Computed net spin moments per atom for crystals of space group I4_1/amd

For 7 crystals of space group I4_1/amd, the net spin moments per atom were computed with AM05 in VASP, and the results appear in the table. The atomic positions and cells came from an earlier relaxation with PBE. Unlike the other columns, the mean atomic mass required no calculation beyond the formula.

```
crystal   mean atomic mass (u)  net moment per atom (μB)
CaFe2Te4                    95                       0.0
CaFe2Se4                    67                       0.0
MnZnO2                      38                       1.2
MnNiO2                      36                       1.5
MnCoO2                      36                       1.7
MnCrO2                      35                       2.1
MnFeO2                      36                       2.2
```

For the 3 crystals that contain iron, the average net spin moment per atom was 0.7 μB. The remaining crystals averaged 1.6 μB. Broadly, the crystals with the higher mean atomic masses were those with the smaller net spin moments per atom. The tendency did not hold for MnFeO2 and MnCrO2. Although MnFeO2 had the higher mean atomic mass, 36 u against 35 u, its net spin moment per atom was larger (2.2 μB against 2.1 μB).